**Calculated shear modulus and bulk modulus of crystals that contain scandium**

The table below gives the shear modulus and bulk modulus of 9 crystals that contain scandium. All values were calculated with PET-MAD-S 1.6 in UPET. It should be remembered that not all of these crystals need be makeable. The calculations do not decide this, and some exist only on paper.

| crystal | structure | shear modulus (GPa) | bulk modulus (GPa) |
|---|---|---|---|
| ScAl2GaN4 | P4mm | 171.80 | 231.42 |
| ScTi2N3 | Immm | 163.21 | 247.19 |
| YSc6AlN8 | Fm-3m | 154.62 | 194.56 |
| Sc5InN6 | Cmmm | 148.50 | 190.93 |
| Y3Sc4N7 | R-3m | 137.70 | 166.06 |
| Sc3AlInN5 | R3m | 137.00 | 209.27 |
| YScCu2 | P4/mmm | 37.65 | 76.19 |
| YScF6 | Fm-3m | 34.71 | 86.07 |
| Ba4ScNbSe8 | C2/m | 24.36 | 46.92 |

There is a tendency for the bulk modulus to be higher when the shear modulus is higher. Compare Sc5InN6 with Sc3AlInN5. The shear modulus of Sc5InN6 is higher (148.50 GPa against 137.00 GPa), while its bulk modulus is lower (190.93 GPa against 209.27 GPa), contrary to the tendency. The mean shear modulus is 152.14 GPa for the 6 crystals that contain nitrogen and 32.24 GPa for all others.